How crystals that contain arsenic compare in formation energy, band gap and effective hole mass

Using CP2K 2026.2 and PBE, we calculated the formation energy, band gap and effective hole mass for 9 crystals that contain arsenic, and the table shows the results. The average atomic mass comes from the chemical formula rather than from the calculations. Whether all of these crystals can be made remains an open question that calculations of this kind do not answer, and some exist only on paper.

| crystal | structure | formation energy (eV/atom) | band gap (eV) | mean atomic mass (u) | hole mass (mₑ) |
|---|---|---|---|---|---|
| Al3In3SbAs2P3 | Cm | -0.3358 | 0.540 | 65.83 | 0.2 |
| Al4SbAs2P | Cm | -0.4276 | 0.960 | 51.31 | 0.2 |
| Al3As2P | I-4m2 | -0.5386 | 1.532 | 43.63 | 0.3 |
| Al5InAs2P4 | Cm | -0.5336 | 1.760 | 43.62 | 0.3 |
| Al3AsP2 | Cm | -0.6095 | 1.888 | 36.30 | 0.4 |
| Y2Si3As4O3 | P-42_1m | -1.3490 | 0.914 | 50.81 | 0.6 |
| Al4Bi3AsO12 | R3m | -1.9937 | 2.626 | 50.09 | 1.5 |
| KHfAsCl2 | P-6m2 | -1.3545 | 0.720 | 72.68 | 1.8 |
| Li3AsO4 | Pmn2_1 | -1.8499 | 4.176 | 19.97 | 3.0 |

Averaged over the 5 crystals that contain phosphorus, the effective hole mass is 0.3 mₑ. Averaged over all the others, it is 1.7 mₑ. Here effective hole mass and formation energy pull in opposite directions. Where the effective hole mass is larger, the formation energy is usually lower. Compare KHfAsCl2 with Al4Bi3AsO12. KHfAsCl2 has a larger effective hole mass, 1.8 mₑ against 1.5 mₑ, and still its formation energy, at -1.3545 eV/atom, is higher than that of Al4Bi3AsO12, at -1.9937 eV/atom.